Below are 8 point defects in crystals that contain oxygen with their maximum atomic spin moment, change in volume per atom and gap between filled and empty levels, all computed with r2SCAN+D3(BJ) using VASP.

| crystal | crystal structure | defect | max. spin moment of an atom (μB) | change in volume (%) | gap between filled and empty levels (eV) |
|---|---|---|---|---|---|
| ZnCdH4O4 | P2/m | Cu-doped, cell of 40 atoms | 0.678 | −0.8 | 1.844 |
| PbO | P4/nmm | 6.25% Ag | 0.406 | −0.2 | 0.657 |
| ZrO2 | CdI2 type | 5.56% N | 0.548 | 0.2 | 1.060 |
| CrO3 | Ama2 | 12.5% Ta | 0.614 | 0.8 | 1.554 |
| SiO2 | I4/mcm | Sb-doped, cell of 24 atoms | 0.283 | 3.8 | 0.838 |
| Mg3H4O5 | P-3m1 | Sb-doped, cell of 48 atoms | 0.309 | 6.6 | 0.715 |
| Mg2H2O3 | P-3m1 | P-doped, cell of 28 atoms | 0.324 | 11.3 | 0.000 |
| CaH2O2 | P-3m1 | P-doped, cell of 30 atoms | 0.384 | 13.0 | 0.000 |

Crystals with a larger change in volume per atom tend to have a smaller maximum atomic spin moment. Not every pair fits. Although the change in volume per atom of P-doped CaH2O2 is larger than that of Sb-doped SiO2 (13.0 %, 3.8 %), its maximum atomic spin moment, 0.384 μB, is larger than the 0.283 μB of Sb-doped SiO2. A further exception is CrO3 with 12.5% Ta compared with PbO with 6.25% Ag. The change in volume per atom of CrO3 with 12.5% Ta (0.8 %) is larger than that of PbO with 6.25% Ag (−0.2 %), but its maximum atomic spin moment (0.614 μB) is larger than that of PbO with 6.25% Ag (0.406 μB). The largest maximum atomic spin moment belongs to Cu-doped ZnCdH4O4, at 0.678 μB, and the smallest maximum atomic spin moment to Sb-doped SiO2, at 0.283 μB.